## Computed Poisson's ratio, Young's modulus, formation energy and lattice parameter a across crystals of space group I-4m2 that contain sulfur

Here you will find 7 crystals of space group I-4m2 that contain sulfur together with their Poisson's ratio, Young's modulus, formation energy and lattice parameter a. Every value comes from a PET-MAD-S 1.6+D3(BJ) calculation run in UPET.

| crystal | Poisson's ratio | Young's modulus (GPa) | formation energy (eV/atom) | a (Å) |
|---|---|---|---|---|
| Zn7Se2S5 | 0.305 | 85.9 | -0.9948 | 3.8480 |
| Zn3Te2S | 0.286 | 72.7 | -0.6790 | 4.1342 |
| Cd3Hg2SeS4 | 0.394 | 36.9 | -0.6105 | 4.1905 |
| MgScS2I | 0.353 | 47.1 | -1.6650 | 4.2110 |
| Hg7Se2S5 | 0.402 | 32.2 | -0.2581 | 4.2264 |
| Mg3Te2S | 0.332 | 43.0 | -1.2432 | 4.3486 |
| Mg5Te4S | 0.341 | 37.8 | -1.1676 | 4.4299 |

Crystals with a higher Young's modulus tend to have a lower Poisson's ratio, though not in every case. An example that goes the other way: the Young's modulus of Zn7Se2S5 (85.9 GPa) is higher than that of Zn3Te2S (72.7 GPa), and still Zn7Se2S5 has a higher Poisson's ratio, 0.305 compared with 0.286.